## Calculated maximum atomic spin moment, mean nearest-neighbour distance and degree of spin polarisation near the Fermi level of crystals that contain platinum

Each of the 8 crystals that contain platinum below appears with its maximum atomic spin moment, mean nearest-neighbour distance and degree of spin polarisation near the Fermi level, computed with LDA in SIESTA.

```
crystal            max. spin moment of an atom (μB)  mean nearest-neighbour distance (Å)  degree of spin polarisation (%)
CoPt3O6 (Cmmm)                                2.484                                1.992                            76.62
VPt2Se6 (P-3m1)                               1.437                                2.505                            68.76
CoNi2Pt (P2/m)                                1.528                                2.515                            64.56
Fe2Ni3Pt3 (Pmmm)                              2.918                                2.551                            58.61
FeNiPdPt (Pmmm)                               3.110                                2.595                            56.87
Fe2PdPt (Pmmm)                                2.769                                2.623                            43.75
Co3Pt2Re3 (P-6m2)                             0.659                                2.564                            23.04
FeCoPtRh (Pmmm)                               2.719                                2.573                            12.90
```

For mean nearest-neighbour distance, the extremes are Fe2PdPt with 2.623 Å and CoPt3O6 with 1.992 Å. Across the table, degree of spin polarisation near the Fermi level and mean nearest-neighbour distance tend to move in opposite directions: where the degree of spin polarisation near the Fermi level is higher, the mean nearest-neighbour distance is mostly smaller. Compared with Co3Pt2Re3, FeNiPdPt has the higher degree of spin polarisation near the Fermi level (56.87 % against 23.04 %), but its mean nearest-neighbour distance, 2.595 Å, is larger than the 2.564 Å of Co3Pt2Re3.